**Computed work function, surface energy and mean nearest-neighbour distance of films with (100) faces**

11 films with (100) faces, each with its work function, surface energy and mean nearest-neighbour distance. The numbers come from my PBEsol calculations in Quantum ESPRESSO.

| crystal | crystal structure | film | work function (eV) | surface energy (J/m²) | mean nearest-neighbour distance (Å) |
|---|---|---|---|---|---|
| Co2PtIr(100) | I-4m2 | 5.5 Å | 5.21 | 2.83 | 2.531 |
| La2InNi2(100) | P4/mbm | 3.8 Å | 2.49 | 1.10 | 2.498 |
| TiVO4(100) | Pmn2_1 | 5.6 Å | 4.75 | 0.27 | 1.768 |
| FeCoB2(100) | Pmn2_1 | 7.5 Å | 5.15 | 3.41 | 1.924 |
| Zr2N(100) | rutile | 13.4 Å | 3.35 | 2.64 | 2.228 |
| Ti2O3(100) | Pnma | 11.7 Å | 4.59 | 1.58 | 1.980 |
| CoNiCu(100) | C2/m | 6.1 Å | 5.25 | 2.63 | 2.450 |
| LaCoAgGe2(100) | I-4m2 | 4.2 Å | 3.94 | 1.17 | 2.431 |
| YMnO3(100) | Pnma | 11.2 Å | 4.01 | 1.10 | 1.973 |
| NbP2(100) | C2/m | 7.7 Å | 3.83 | 2.42 | 2.382 |
| HfTi2(100) | C2/m | 9.7 Å | 4.34 | 1.80 | 2.743 |

Of all entries, HfTi2(100) has the largest mean nearest-neighbour distance (2.743 Å) and TiVO4(100) the smallest (1.768 Å). There is no obvious link between the mean nearest-neighbour distance and the surface energy in these data.